Films that contain zinc: calculated electron affinity, band gap and ionisation energy

For 8 films that contain zinc, the electron affinity, band gap and ionisation energy listed here were calculated with PBEsol+D3(BJ), using SIESTA 5.4.2. Structural relaxation preceded these calculations and was done with PBE.

<table>
<tr><th>crystal</th><th>crystal structure</th><th>film</th><th>electron affinity (eV)</th><th>band gap (eV)</th><th>ionisation energy (eV)</th></tr>
<tr><td>MgZn3Se2S2(11-20)</td><td>P3m1</td><td>4.0 Å</td><td>3.1</td><td>3.228</td><td>6.285</td></tr>
<tr><td>Zn3HgS4(010)</td><td>Cm</td><td>3.9 Å</td><td>3.2</td><td>2.939</td><td>6.104</td></tr>
<tr><td>ZnS(11-20)</td><td>R3m</td><td>9.6 Å</td><td>3.3</td><td>2.714</td><td>6.032</td></tr>
<tr><td>Mg2ZnO3(010)</td><td>Immm</td><td>8.5 Å</td><td>2.4</td><td>2.554</td><td>4.934</td></tr>
<tr><td>Zn3Se2S(11-20)</td><td>P3m1</td><td>8.0 Å</td><td>3.7</td><td>2.240</td><td>5.977</td></tr>
<tr><td>Zn5TeSeS3(100)</td><td>Imm2</td><td>8.0 Å</td><td>3.5</td><td>1.648</td><td>5.129</td></tr>
<tr><td>ZnSiN2(11-20)</td><td>R3m</td><td>6.2 Å</td><td>4.2</td><td>1.469</td><td>5.683</td></tr>
<tr><td>Zn3GeO4(11-20)</td><td>R3m</td><td>6.8 Å</td><td>4.4</td><td>0.883</td><td>5.264</td></tr>
</table>

Broadly, the band gap and the electron affinity move in opposite directions, with some exceptions. An exception appears with Zn3HgS4(010) and Mg2ZnO3(010). Although Zn3HgS4(010) has the larger band gap (2.939 eV against 2.554 eV), its electron affinity of 3.2 eV is larger than the 2.4 eV of Mg2ZnO3(010). With 3.228 eV, MgZn3Se2S2(11-20) has the largest band gap in the table, and Zn3GeO4(11-20) has the smallest, at 0.883 eV.